In this experiment 10 crystals of four elements were calculated with PBE in the unnamed plane-wave code, and their density and formation energy are set out below. Only the mean atomic mass is not a computed value. It is given by the formula of each crystal.

```
crystal            mean atomic mass (u)  density (g/cm³)  formation energy (eV/atom)
ZrHfIn3Au3 (Fmm2)                 150.6           12.256                      -0.306
AlGa4In3As8 (Pm)                   78.1            5.028                      -0.310
PdPtSnBi (P-6m2)                  157.3           11.807                      -0.389
Ti2Nb3VN6 (Cm)                     42.5            6.965                      -1.220
ZnIn2SnO6 (P-6m2)                  51.0            6.404                      -1.369
NaHClF (R3m)                       19.6            1.707                      -1.708
Be2AlGa3O8 (Pm)                    27.3            3.988                      -2.256
KNaNb2O6 (R3)                      34.4            4.364                      -2.506
Ba2YNbO6 (P4/mmm)                  55.2            5.895                      -2.976
YScAl2O6 (I-42m)                   28.4            4.736                      -3.151
```

ZrHfIn3Au3 shows the highest density in the table (12.256 g/cm³), NaHClF the lowest (1.707 g/cm³). On the whole, the density is higher where the mean atomic mass is higher. AlGa4In3As8 and Ti2Nb3VN6 do not fit the pattern. With 78.1 u, AlGa4In3As8 has a higher mean atomic mass than Ti2Nb3VN6 with 42.5 u, yet the density of AlGa4In3As8 (5.028 g/cm³) is lower than that of Ti2Nb3VN6 (6.965 g/cm³). Density is mean atomic mass over volume per atom, so the larger volume per atom of AlGa4In3As8 (25.80 Å³ against 10.12 Å³ for Ti2Nb3VN6) accounts for its lower density, even though its atoms are heavier.